**Computed distance to the site's neighbours and maximum atomic spin moment in point defects in crystals that contain zinc**

The table below lists the distance to the site's neighbours and maximum atomic spin moment of 10 point defects in crystals that contain zinc. I calculated all values with PBE in VASP.

| crystal | crystal structure | defect | mean distance to neighbours (Å) | max. spin moment of an atom (μB) |
|---|---|---|---|---|
| Zn3BeO4 | Cm | 8.33% Cu | 1.9892 | 0.55 |
| MgZnO2 | R-3m | Cu-doped, −1.6% biaxial strain in the (0001) plane, cell of 28 atoms | 2.1379 | 0.56 |
| Zn5CdO6 | Pmm2 | Ni-doped, cell of 24 atoms | 1.9849 | 1.56 |
| ZnGa2O4 | spinel | 12.5% N | 2.0047 | 0.41 |
| ZnCdTe2 | R3m | 14.3% Mn | 2.7534 | 4.22 |
| MgZn3O4 | P-43m | 8.33% Cu | 2.0094 | 0.57 |
| Mg6ZnO7 | R-3m | 4.76% N | 2.1597 | 0.47 |
| MgZnF4 | Cmmm | Li-doped, cell of 24 atoms | 2.0674 | 0.10 |
| Mg2ZnO3 | P-6m2 | 8.33% Cu | 2.0883 | 0.59 |
| MgZnSeS | Pmm2 | 12.5% As | 2.5391 | 0.30 |

No crystal in the table has a distance to the site's neighbours above that of ZnCdTe2 with 14.3% Mn (2.7534 Å) or below that of Ni-doped Zn5CdO6 (1.9849 Å). I find no clear connection between maximum atomic spin moment and distance to the site's neighbours among these crystals.